The mean nearest-neighbour distance and surface energy given here for 10 films that contain molybdenum were obtained by calculation, with MACE-MPA-0 as the method and MACE 0.3.16 as the code.

```
crystal         crystal structure    film  mean nearest-neighbour distance (Å)  surface energy (J/m²)
W4Mo3(001)                 I4/mmm  11.0 Å                                2.713                  4.028
HfMoSi(010)                  Pnma   5.2 Å                                2.587                  2.557
Co2MoB4(001)                 Immm  12.4 Å                                1.929                  2.523
Al3Ru4Mo(100)              I4/mmm   8.5 Å                                2.572                  2.391
W2MoSi6(010)                 Fmmm   7.9 Å                                2.565                  2.304
Ta2CoMo(110)              Heusler   4.5 Å                                2.563                  2.290
TiCu2Mo(100)               Pmn2_1   4.4 Å                                2.516                  1.525
MoAs2(100)                   C2/m  11.9 Å                                2.580                  1.379
HfMoN2(11-20)               P-6m2   5.5 Å                                2.087                  1.102
RbRuMoAs2(100)              I-4m2   5.8 Å                                2.693                  0.921
```

The highest surface energy in this set belongs to W4Mo3(001) (4.028 J/m²), and the lowest surface energy belongs to RbRuMoAs2(100) (0.921 J/m²). The mean nearest-neighbour distance gives little indication of the surface energy here, since the two do not follow each other in any clear way. The comparison of W4Mo3(001) with RbRuMoAs2(100) shows that nearly equal mean nearest-neighbour distance (2.713 Å against 2.693 Å) can come with a clearly different surface energy (4.028 J/m² against 0.921 J/m²).